This entry collects calculated values of the longitudinal speed of sound, shear modulus and mean nearest-neighbour distance for 9 crystals that contain iron. All calculations were carried out in LAMMPS 22 Jul 2025 at the EAM level.

```
crystal              longitudinal speed of sound (km/s)  shear modulus (GPa)  mean nearest-neighbour distance (Å)
AlFe2Co3 (P-3m1)                                    5.8                65.83                                2.435
Fe3Ni8Pt (Pmmm)                                     5.0                65.45                                2.493
Fe4Co3Ni (I4/mmm)                                   5.5                61.50                                2.454
Fe2Co3Ni2Pt7 (P4mm)                                 4.3                60.47                                2.604
FeCoNiCu (Pmn2_1)                                   5.0                55.85                                2.494
FeCoNiPt (Pm)                                       4.3                50.13                                2.501
FeNiPt (Imm2)                                       4.2                48.59                                2.525
Fe3Pd2 (I4/mmm)                                     4.9                47.82                                2.507
Fe2CoNi2Pt3 (Pmmm)                                  4.1                46.16                                2.538
```

Of all entries, the mean nearest-neighbour distance is largest for Fe2Co3Ni2Pt7 and smallest for AlFe2Co3, the values being 2.604 Å and 2.435 Å respectively. A tendency can be seen for the longitudinal speed of sound to be lower in those crystals whose mean nearest-neighbour distance is larger. Fe2Co3Ni2Pt7 and FeNiPt illustrate that the relation is not strict: Fe2Co3Ni2Pt7 has the larger mean nearest-neighbour distance of the two (2.604 Å against 2.525 Å), yet the higher longitudinal speed of sound (4.3 km/s against 4.2 km/s).